## Notes on density of states near the Fermi level and maximum atomic spin moment of point defects in crystals that contain titanium

The table below lists the density of states near the Fermi level and maximum atomic spin moment of 6 point defects in crystals that contain titanium, which I calculated with WC in SIESTA 5.4.2. Structure relaxation was done earlier, with PBEsol.

| crystal | crystal structure | defect | DOS within 0.4 eV of the Fermi level (states/eV per atom) | max. spin moment of an atom (μB) |
|---|---|---|---|---|
| TiAu4 | I4/m | 16.7% V | 0.543 | 2.228 |
| HfTiN | Cmmm | Fe-doped, cell of 24 atoms | 0.537 | 1.578 |
| HfTi2WO8 | Pmm2 | V-doped, cell of 24 atoms | 0.413 | 1.478 |
| TiVO4 | Cmmm | O vacancy (next to 2 Ti and 1 V), cell of 23 atoms | 0.461 | 1.353 |
| Ti5In2CoN2 | I4/mmm | 5% Zr | 0.947 | 0.742 |
| TiFe2Sn | Heusler | 25% Co | 0.528 | 0.742 |

The maximum atomic spin moment and the density of states near the Fermi level do not appear to be related in any clear way here.